**Comparison of films that contain antimony by electron affinity, minimum direct gap and ionisation energy**

The 6 films that contain antimony in the table were treated with rev-vdW-DF2 in CP2K, and their electron affinity, minimum direct gap and ionisation energy are given as calculated. All structures were first relaxed with PBE and then used for these calculations.

| crystal | crystal structure | film | electron affinity (eV) | minimum direct gap (eV) | ionisation energy (eV) |
|---|---|---|---|---|---|
| Al2GaSbAs2(11-20) | P3m1 | 4.2 Å | 3.82 | 1.75 | 5.51 |
| KSbSe2(001) | P2/c | 6.3 Å | 3.97 | 1.04 | 5.00 |
| GaSb(110) | zinc blende | 8.8 Å | 4.18 | 0.79 | 4.64 |
| Al2In3Sb3As2(100) | Imm2 | 8.9 Å | 4.01 | 0.74 | 4.75 |
| Al2Ga2Sb3As(11-20) | R3m | 10.8 Å | 4.15 | 0.65 | 4.78 |
| LiSbSe2(010) | P2_1/m | 8.6 Å | 4.80 | 0.55 | 5.35 |

The smallest minimum direct gap, 0.55 eV, belongs to LiSbSe2(010), and the largest, 1.75 eV, to Al2GaSbAs2(11-20). Crystals with a larger electron affinity tend to have a smaller minimum direct gap. Compared with Al2In3Sb3As2(100), GaSb(110) has a larger electron affinity (4.18 eV against 4.01 eV) but a larger minimum direct gap (0.79 eV against 0.74 eV), contrary to the trend.